The table lists the band gaps of 10 crystals of two elements, calculated with HSE06 in VASP 6.6.1. Relaxation of the structures was done earlier with r2SCAN, not with the method used here. Mean atomic mass is fixed by the formula and is not a result of the calculations.

```
crystal	mean atomic mass (u)	band gap (eV)
Nb3Al (Pm-3n)	76.4	0.0
AlSb (P4_2/mnm)	74.4	1.3
CaGe2 (rutile)	61.8	0.0
CaSe (P6_3/mmc)	59.5	3.4
RuO2 (rutile)	44.4	0.0
Si9Sn (I-4)	37.1	1.1
V2O5 (Pbam)	26.0	2.5
VH (rock salt)	26.0	0.0
MgF2 (rutile)	20.8	9.5
TiH2 (fluorite)	16.6	0.0
```

In this table, band gap and mean atomic mass show no clear relation.